The values in the following table are the band gaps of 19 crystals of three elements. I obtained them from HSE06@PBE calculations carried out in GPAW. The structures used here had been relaxed beforehand with r2SCAN+D3(BJ), not with the method of the calculations themselves. The mean atomic mass in the table is not a result of the calculations. It follows directly from the formula.

| crystal | structure | mean atomic mass (u) | band gap (eV) |
|---|---|---|---|
| AlB5N6 | P-62m | 13.8 | 5.2 |
| Al4PN3 | P-6m2 | 22.6 | 2.1 |
| Ge2H2O3 | R-3 | 27.9 | 6.0 |
| BeBrCl | Ima2 | 41.5 | 7.0 |
| Al8Se5S3 | P3m1 | 44.2 | 1.9 |
| CaPbF4 | P4/nmm | 53.9 | 5.3 |
| MgSn3O4 | Pmm2 | 55.6 | 0.9 |
| ZrBrN | Pmmn | 61.7 | 3.1 |
| Ga2TeS2 | I4_1md | 66.2 | 2.9 |
| As2TeS2 | I4_1md | 68.3 | 2.0 |
| MoSeS | Pnma | 69.0 | 1.4 |
| SnSeS | C2/m | 76.6 | 1.5 |
| Ga3Te2Se | C2/m | 90.6 | 1.5 |
| WSeS | C2/m | 98.3 | 1.4 |
| BiBrO | Pnma | 101.6 | 3.6 |
| ZrHf3Se8 | P2/m | 104.9 | 1.2 |
| HgPbS2 | R3m | 118.0 | 1.0 |
| HgSnSe2 | R3m | 119.3 | 0.6 |
| WTeSe | Pm | 130.1 | 1.3 |

- I see a general tendency for the mean atomic mass to be lower in crystals whose band gap is larger.
- The mean atomic mass of BiBrO is higher than that of MgSn3O4 (101.6 u against 55.6 u), even though BiBrO has the larger band gap (3.6 eV against 0.9 eV).
- Taking only the 3 crystals that contain bromine, I get a mean band gap of 4.6 eV. For the rest the mean is 2.3 eV.